This memo reports density of states near the Fermi level, density and volume per atom for 7 crystals that contain nickel. All values come from PBE calculations in CP2K 2026.2.

| crystal | DOS within 0.2 eV of the Fermi level (states/eV per atom) | density (g/cm³) | volume per atom (Å³) |
|---|---|---|---|
| InNi2Sn (Heusler) | 0.36 | 8.977 | 16.23 |
| TaAl2Ni (I4/mmm) | 0.88 | 8.216 | 14.83 |
| NiPt3Si4 (R3) | 0.33 | 10.838 | 14.48 |
| NiPtIr2Si4 (Pm) | 0.23 | 10.947 | 14.23 |
| LaNiC2 (Amm2) | 0.51 | 6.513 | 14.13 |
| Ni2RuSi6 (Immm) | 0.24 | 5.115 | 13.96 |
| LiNiSO (P3m1) | 0.59 | 4.033 | 11.70 |

At 16.23 Å³, the volume per atom of InNi2Sn is the largest in the set. LiNiSO has the smallest, 11.70 Å³. In general, where the density is higher, the volume per atom is larger too. Compare NiPtIr2Si4 and InNi2Sn. The density of NiPtIr2Si4 is higher, 10.947 g/cm³ against 8.977 g/cm³, yet its volume per atom of 14.23 Å³ is smaller than the 16.23 Å³ of InNi2Sn. The density follows from two numbers: the mean atomic mass and the volume per atom. Dividing the first, in u, by the second, in Å³, and multiplying by 1.6605 yields g/cm³.